Bulk modulus, elastic constant C33 and maximum zone-centre phonon frequency without LO shift of crystals of three elements

We ran MACE-MPA-0 calculations in MACE on 11 crystals of three elements, and what you see in the table are the resulting bulk modulus, elastic constant C33 and maximum zone-centre phonon frequency without LO shift. The mean atomic mass is set by the formula alone, and the calculations don't enter into it.

| crystal | mean atomic mass (u) | bulk modulus (GPa) | C33 (GPa) | max. phonon at Γ, no LO shift (cm⁻¹) |
|---|---|---|---|---|
| CuPdIr4 (P4/mmm) | 156.5 | 200 | 212.61 | 232.83 |
| LaTiPb (P6_3/mmc) | 131.3 | 52 | 48.73 | 185.38 |
| GaIn2Sb3 (P-3m1) | 110.8 | 47 | 59.63 | 102.30 |
| Mn2Ni3Au3 (P-4m2) | 109.6 | 148 | 200.64 | 227.70 |
| LiIn4Cu (I422) | 88.3 | 42 | 54.64 | 345.96 |
| VW4C5 (P-6m2) | 84.6 | 460 | 899.64 | 659.33 |
| AlCoAg (P3m1) | 64.6 | 110 | 190.25 | 235.24 |
| LuYO3 (P3m1) | 62.4 | 155 | 191.85 | 493.28 |
| MnFe2Co9 (P4/mmm) | 58.1 | 145 | 170.06 | 218.32 |
| Zr3CrN4 (R-3m) | 47.7 | 227 | 335.96 | 468.27 |
| TaV6N7 (R-3) | 41.8 | 222 | 299.80 | 546.92 |

If you sort by bulk modulus, you'll see that the elastic constant C33 mostly goes up along with it, so a higher bulk modulus tends to come with a higher elastic constant C33. Against the trend, LaTiPb has a higher bulk modulus than GaIn2Sb3, 52 GPa against 47 GPa, and an elastic constant C33 that is lower, 48.73 GPa against 59.63 GPa. The elastic constant C33 spans from 48.73 GPa for LaTiPb up to 899.64 GPa for VW4C5.